Listed below are 10 tellurium-doped crystals that contain antimony together with their substitution energy, change in volume per atom and distance to the site's neighbours. All values were calculated with PET-OMat-S using UPET 0.3.1.

```
crystal,crystal structure,defect,substitution energy (eV),change in volume (%),mean distance to neighbours (Å)
GaSb,zinc blende,"Te-doped, cell of 32 atoms",-0.121,0.8,2.7973
Ga3SbAsP,P3m1,"Te-doped, cell of 24 atoms",-0.207,0.9,2.7223
NaSnSb,P6_3mc,"Te-doped, cell of 24 atoms",-0.272,0.7,3.2889
Al2Ga2SbAs3,Pmm2,"Te-doped, cell of 32 atoms",-0.291,0.4,2.7378
ZnSb,Pbca,"Te-doped, cell of 32 atoms",-0.324,0.4,2.8857
Al4SbAs2P,R3m,"Te-doped, cell of 32 atoms",-0.368,-0.1,2.7027
Ga2InSb2As,P3m1,"Te-doped, cell of 24 atoms",-0.469,0.7,2.8705
Li2AgSb,Cmcm,"Te-doped, cell of 32 atoms",-0.518,0.6,3.0640
In4SbAsP2,P-42m,"Te-doped, cell of 32 atoms",-0.541,0.4,2.8936
Al5BiSb4,I-4m2,"Te-doped, cell of 50 atoms",-0.631,-0.2,2.7855
```

The highest substitution energy in the table is found for Te-doped GaSb (-0.121 eV), the lowest for Te-doped Al5BiSb4 (-0.631 eV). In general, the substitution energy is higher where the change in volume per atom is larger. Te-doped Ga2InSb2As and Te-doped Al2Ga2SbAs3 go against this. Although the change in volume per atom of Te-doped Ga2InSb2As (0.7 %) is larger than that of Te-doped Al2Ga2SbAs3 (0.4 %), a lower substitution energy is obtained for Te-doped Ga2InSb2As: -0.469 eV against -0.291 eV. Averaged over the 4 crystals that contain gallium, the substitution energy is -0.272 eV. For the remaining crystals, the average is -0.442 eV.

The defects are neutral, and their energies refer to atoms exchanged with the pure elements.